Crystals that contain copper and their calculated elastic constant C12 and mean nearest-neighbour distance

For 10 crystals that contain copper, the elastic constant C12 and mean nearest-neighbour distance given below were calculated at the PET-OMat-S level using UPET 0.3.1.

| crystal | C12 (GPa) | mean nearest-neighbour distance (Å) |
|---|---|---|
| AlInCu2Te4 (I-4) | 37.5 | 2.639 |
| Ni4CuAuSn2 (R-3m) | 119.9 | 2.568 |
| CoNiCuMo (I-4m2) | 201.4 | 2.538 |
| Ti5Al4Cu (P4/mmm) | 73.1 | 2.792 |
| BaAlCuH6 (F-43m) | 57.0 | 1.941 |
| Ti2CuAg (P4mm) | 105.0 | 2.697 |
| CoCu2Sn (P4mm) | 118.2 | 2.553 |
| Cu4SnN4 (P-43m) | 106.3 | 2.045 |
| Al2CuRu (P4/mmm) | 115.8 | 2.585 |
| Al2NiCu5 (R-3m) | 106.9 | 2.496 |

No clear relation between mean nearest-neighbour distance and elastic constant C12 is evident in this table.